### Calculated lattice parameter a and band gap of crystals of space group I-4 that contain sulfur

For 9 crystals of space group I-4 that contain sulfur, the table reports lattice parameter a and band gap as obtained from calculations with AM05. These calculations were carried out in VASP.

```
crystal     a (Å)  band gap (eV)
AlGaAu2S4  5.5696            0.4
Ga4Ge2SeS  5.6565            0.5
AlGaAg2S4  5.6527            1.5
ScPS4      6.0260            1.5
Ga2CdS4    5.5648            2.3
ZnGa2S4    5.2941            2.4
InPS4      5.7773            2.5
Na2AlGaS4  6.3095            3.2
BeSO4      4.5871            7.2
```

Across the table, the lattice parameter a is largest for Na2AlGaS4 and smallest for BeSO4. The two values are 6.3095 Å and 4.5871 Å. Knowing the lattice parameter a of a crystal in this table says little about its band gap. Band gaps calculated with AM05 are usually smaller than measured ones. Such results say nothing about whether each crystal can actually be made. Some of the crystals have so far been described only on paper.